Point defects in crystals that contain scandium: outward shift of the neighbours and maximum gap near the Fermi level

We calculated the outward shift of the neighbours and maximum gap near the Fermi level of 7 point defects in crystals that contain scandium with PBE. The runs were done in VASP 6.6.1. The table shows the results.

| crystal | crystal structure | defect | mean outward shift of neighbours (Å) | max. gap near the Fermi level (eV) |
|---|---|---|---|---|
| CuScO2 | R-3m | O vacancy, cell of 27 atoms | -0.357 | 1.6 |
| ScZnInO4 | R3m | Sc-on-In antisite, cell of 28 atoms | -0.050 | 2.0 |
| Sc2GaN3 | Immm | N vacancy (site 2 of 2), cell of 29 atoms | 0.055 | 0.3 |
| ScGaN2 | Pmmn | Ga vacancy, cell of 31 atoms | 0.118 | 1.6 |
| ScAl2InN4 | P2/m | In-on-Al antisite (site 1 of 2), cell of 32 atoms | 0.126 | 1.7 |
| Sc2GaInN4 | Cmmm | Ga vacancy, cell of 31 atoms | 0.178 | 0.9 |
| LaScNb2O8 | I-4 | Nb vacancy (site 1 of 2), cell of 23 atoms | 0.514 | 1.9 |

The maximum gap near the Fermi level varies without a clear pattern as the outward shift of the neighbours changes. The largest value of the maximum gap near the Fermi level is 2.0 eV, for the Sc-on-In antisite in ScZnInO4. The smallest is 0.3 eV, for the N vacancy in Sc2GaN3. Mean maximum gap near the Fermi level of the 3 crystals that contain gallium: 0.9 eV. Mean maximum gap near the Fermi level of the others: 1.8 eV.